### Films that contain chlorine: minimum direct gap and ionisation energy

Data: minimum direct gap and ionisation energy of 10 films that contain chlorine, each value calculated in GPAW with HSE06@PBE. The structures used here are those relaxed with r2SCAN.

| crystal | crystal structure | film | minimum direct gap (eV) | ionisation energy (eV) |
|---|---|---|---|---|
| InCl(001) | Cmcm | 13.4 Å | 2.36 | 5.4 |
| CsGeCl3(11-20) | R3m | 3.9 Å | 4.35 | 6.3 |
| Rb2ICl(110) | P4/mmm | 5.8 Å | 4.66 | 6.1 |
| K5Br2Cl3(100) | C2/m | 13.3 Å | 5.12 | 7.3 |
| SrCl2(110) | fluorite | 12.2 Å | 5.80 | 7.1 |
| NaCl(001) | rock salt | 14.0 Å | 6.40 | 7.7 |
| LiCl(110) | rock salt | 3.6 Å | 6.46 | 8.0 |
| CaCl2(111) | fluorite | 3.8 Å | 6.50 | 8.4 |
| KClO3(010) | P2_1/m | 5.6 Å | 7.05 | 8.0 |
| BaCl2(010) | Pnma | 4.7 Å | 7.15 | 8.8 |

The ionisation energy and the minimum direct gap tend to rise together. CsGeCl3(11-20) and Rb2ICl(110) run against this tendency. CsGeCl3(11-20) has the higher ionisation energy, 6.3 eV against 6.1 eV, but its minimum direct gap, 4.35 eV, is smaller than the 4.66 eV of Rb2ICl(110). The highest ionisation energy belongs to BaCl2(010) (8.8 eV), the lowest ionisation energy to InCl(001) (5.4 eV).